This table collects calculated lattice parameters a for 9 crystals of space group Pm-3m, obtained with PBE+U in VASP. The mean atomic mass is given by the composition and needs no calculation.

| crystal | a (Å) | mean atomic mass (u) |
|---|---|---|
| Hf3TiO8 | 5.03 | 59.28 |
| Hf3GeO8 | 5.03 | 61.34 |
| ZrHf3O8 | 5.08 | 62.89 |
| Hf3NbO8 | 5.06 | 63.03 |
| Hf3SnO8 | 5.09 | 65.18 |
| GdGa3Ru | 6.47 | 93.50 |
| EuGa3Os | 6.57 | 110.27 |
| GdGa3Os | 6.48 | 111.33 |
| GdPtSn3 | 7.11 | 141.69 |

Crystals that contain oxygen, 5 in number, have a mean lattice parameter a of 5.06 Å, while the rest average 6.66 Å. The lattice parameter a and the mean atomic mass tend to rise together across the table. ZrHf3O8 and Hf3NbO8 are one exception to this tendency: ZrHf3O8 has the larger lattice parameter a (5.08 Å against 5.06 Å), yet its mean atomic mass is lower (62.89 u against 63.03 u).